This table holds mean nearest-neighbour distance and density of states near the Fermi level for 6 crystals of space group I4/m. The calculations used r2SCAN as implemented in GPAW.

```
crystal    mean nearest-neighbour distance (Å)  DOS within 0.2 eV of the Fermi level (states/eV per atom)
Sr2HfRuO6                               2.1209                                                       0.28
Hf5CN4                                  2.2597                                                       0.26
Sr2RuPbO6                               2.1166                                                       0.19
Ag4Mo                                   2.9045                                                       0.44
Zr5Te4                                  2.9489                                                       0.58
Pd4Mo                                   2.7240                                                       0.80
```

The mean nearest-neighbour distance and the density of states near the Fermi level mostly go together: a larger mean nearest-neighbour distance usually means a higher density of states near the Fermi level. Not all crystals follow this. Hf5CN4 has a larger mean nearest-neighbour distance than Sr2HfRuO6, 2.2597 Å against 2.1209 Å. Its density of states near the Fermi level, 0.26 states/eV per atom, is still lower than the 0.28 states/eV per atom of Sr2HfRuO6. Across the table, the density of states near the Fermi level ranges from 0.19 states/eV per atom for Sr2RuPbO6 to 0.80 states/eV per atom for Pd4Mo.